The following table gives calculated refractive index and minimum direct gap for 12 crystals of three elements. The calculations used LDA as implemented in Quantum ESPRESSO 7.5. The crystal structures were relaxed beforehand with PBE+D3(BJ). The mean atomic mass is determined by the formula and is independent of the calculations.

| crystal | structure | long-wavelength refractive index | minimum direct gap (eV) | mean atomic mass (u) |
|---|---|---|---|---|
| SrHCl | P4/nmm | 1.93 | 3.734 | 41 |
| CaH2O2 | P-3m1 | 1.67 | 4.052 | 15 |
| LiHO | P4/nmm | 1.56 | 4.142 | 8 |
| SrHBr | P4/nmm | 2.03 | 3.445 | 56 |
| LiHO | P2_1/m | 1.65 | 4.552 | 8 |
| NaHO | P2_1/m | 1.58 | 3.191 | 13 |
| WMoS4 | P-6m2 | 3.52 | 1.548 | 68 |
| WMoSe4 | P-6m2 | 3.73 | 1.337 | 99 |
| ZrNCl | R-3m | 2.40 | 2.069 | 47 |
| RbHO | P2_1/m | 1.60 | 3.010 | 34 |
| SrHI | P4/nmm | 2.16 | 2.977 | 72 |
| ZrPCl | P3m1 | 3.22 | 1.836 | 53 |

The refractive index is highest for WMoSe4, with 3.73, and lowest for LiHO (P4/nmm), with 1.56. On the whole, the refractive index increases with the mean atomic mass, though the trend admits exceptions.

One departure from the trend concerns SrHBr and ZrNCl. The mean atomic mass is 56 u for SrHBr and 47 u for ZrNCl, while the refractive index is 2.03 and 2.40 respectively, so the refractive index of SrHBr is lower. Averaged over the 8 crystals that contain hydrogen, the refractive index is 1.77, compared with 3.22 for the remaining entries. The refractive index increases steadily down the group in the series SrHCl 1.93, SrHBr 2.03, SrHI 2.16.